# Table of linear thermal expansion coefficient at 300 K, entropy at 298 K, Grüneisen parameter and volume per atom: crystals that contain yttrium

The table below lists the linear thermal expansion coefficient at 300 K, entropy at 298 K, Grüneisen parameter and volume per atom of 8 crystals that contain yttrium, which I calculated with PBEsol in VASP.

```
crystal  structure  linear thermal expansion at 300 K (×10⁻⁶/K)  entropy at 298 K (J/(K·mol of atoms))  Grüneisen parameter at 300 K  volume per atom (Å³)
YAg2        I4/mmm                                         14.6                                     43                         1.919                 20.47
YScB4         Pmmm                                          5.9                                     13                         1.244                 10.88
Y2ZnHg     Heusler                                         12.1                                     47                         1.453                 23.40
YNi2Si2     I4/mmm                                          9.7                                     27                         1.680                 14.56
LaYSe2      P4/mmm                                         12.3                                     39                         1.875                 25.29
YPd2Si2     I4/mmm                                         10.6                                     31                         1.964                 16.63
YRu2P2      I4/mmm                                          8.3                                     26                         1.841                 15.24
YSc3S4       Pm-3m                                         12.7                                     28                         1.939                 18.04
```

As a rule in this table, a higher entropy at 298 K goes together with a larger volume per atom. One pair that does not fit is YAg2 (entropy at 298 K 43 J/(K·mol of atoms), volume per atom 20.47 Å³) and LaYSe2 (entropy at 298 K 39 J/(K·mol of atoms), volume per atom 25.29 Å³). The entropy at 298 K of YAg2 is higher, and still its volume per atom is smaller. I get the largest volume per atom for LaYSe2, at 25.29 Å³, and the smallest volume per atom for YScB4, at 10.88 Å³.